## Table of change in volume per atom and maximum gap near the Fermi level for point defects in crystals that contain nitrogen

Using LDA in Quantum ESPRESSO 7.5, we calculate the change in volume per atom and maximum gap near the Fermi level for each of 10 point defects in crystals that contain nitrogen. The table shows the values.

```
crystal     crystal structure                                                               defect  change in volume (%)  max. gap near the Fermi level (eV)
Al7InN8                  P3m1                                                              12.5% C                   1.3                                1.65
Sc2AlInN4                P2/m  Sr-doped, −0.5% biaxial strain in the (001) plane, cell of 32 atoms                   1.6                                0.94
Al5GaN6                  P31m                                                             6.67% Zn                   0.7                                3.62
GaN                    Cmc2_1                   6.25% C, +1.2% biaxial strain in the (11-20) plane                   0.1                                1.88
GaAl3N4                  P3m1                                            C-doped, cell of 32 atoms                   1.1                                3.00
ScInN2                   Pmmn                                                               25% Mg                  -0.7                                2.06
Si3N4                  P6_3/m                                            S-doped, cell of 28 atoms                   4.7                                3.13
GaAlN2                   P3m1                                                               25% Sn                   5.2                                0.89
YScAlN3                  P3m1                                           Pb-doped, cell of 24 atoms                   0.5                                0.32
Sc2Al2InN5                R3m                                           Co-doped, cell of 40 atoms                  -0.7                                0.95
```

Among the crystals that contain scandium, 4 in all, the mean change in volume per atom is 0.2 %. For the rest it is 2.2 %. For these crystals, the maximum gap near the Fermi level tells us little about the change in volume per atom: the two show no clear relation.